**Computed gap between filled and empty levels, maximum shift of a host atom and outward shift of the neighbours for selenium vacancies in crystals that contain selenium**

Here I report calculated gap between filled and empty levels, maximum shift of a host atom and outward shift of the neighbours for 11 selenium vacancies in crystals that contain selenium. All values come from rVV10 calculations carried out in the unnamed plane-wave code.

| crystal | crystal structure | defect | gap between filled and empty levels (eV) | max. shift of a host atom (Å) | mean outward shift of neighbours (Å) |
|---|---|---|---|---|---|
| WMoSe3S | P3m1 | Se vacancy (site 3 of 3), cell of 23 atoms | 0.00 | 0.0 | 0.0 |
| Se | P3_121 | Se vacancy, +3% biaxial strain in the (0001) plane, cell of 26 atoms | 0.12 | 0.2 | -0.2 |
| Ga4TeSe3 | P3m1 | Se vacancy (site 3 of 3), cell of 31 atoms | 0.26 | 0.6 | 0.1 |
| WMoSe4 | Pmma | Se vacancy (next to 2 Mo and 1 W), cell of 23 atoms | 0.35 | 0.1 | -0.1 |
| SnSe | Pnma | Se vacancy, cell of 31 atoms | 0.36 | 0.5 | -0.4 |
| GeSnTeSe | Pm | Se vacancy (next to 3 Ge), cell of 31 atoms | 0.36 | 0.8 | -0.2 |
| Mo2SeS3 | Pm | Se vacancy, cell of 35 atoms | 0.39 | 0.1 | 0.0 |
| W4Te3Se5 | Pm | Se vacancy (site 4 of 5), cell of 23 atoms | 0.48 | 0.2 | -0.1 |
| MoSe2 | R3m | Se vacancy (site 1 of 2), cell of 35 atoms | 0.48 | 0.1 | 0.0 |
| GeSe | Pnma | Se vacancy, cell of 31 atoms | 0.57 | 0.5 | -0.4 |
| W2Se3S | P3m1 | Se vacancy (site 1 of 3), cell of 23 atoms | 0.59 | 0.1 | -0.1 |

The gap between filled and empty levels ranges from 0.00 eV for the Se vacancy in WMoSe3S to 0.59 eV for the Se vacancy in W2Se3S. Sorting the crystals by outward shift of the neighbours reveals no clear pattern in the gap between filled and empty levels.